We calculated maximum atomic spin moments for 12 crystals that contain cobalt with LDA in GPAW, and the results are collected in the table below. Before these calculations, the structures were relaxed with a different method, PBEsol. The average atomic mass needs no calculation of this kind, since the formula fixes it.

| crystal | structure | mean atomic mass (u) | max. spin moment of an atom (μB) |
|---|---|---|---|
| Fe3Co3Pd | R3 | 64.39 | 2.5 |
| Co3IrSi4 | Pm | 60.17 | 0.2 |
| Co2RhIr | P2/m | 103.25 | 1.7 |
| AlCoRu | Cmcm | 62.33 | 1.4 |
| Co5Cu | C2/m | 59.70 | 1.6 |
| Co2Pd | CdI2 type | 74.76 | 1.7 |
| Fe3Co | Cmmm | 56.62 | 2.3 |
| Co3Ni3Ru2 | P-4m2 | 69.38 | 1.0 |
| Y2MnCoPb2 | P-4m2 | 117.68 | 2.9 |
| Al2Co5Cu3 | Pm | 53.93 | 1.6 |
| FeCoNi2 | P4/mmm | 58.04 | 2.6 |
| Co9Ni2Pt | P4/mmm | 70.24 | 1.6 |

Knowing the maximum atomic spin moment of a crystal here tells you little about its mean atomic mass. Y2MnCoPb2 comes out on top for maximum atomic spin moment with 2.9 μB, while Co3IrSi4 sits at the bottom with 0.2 μB.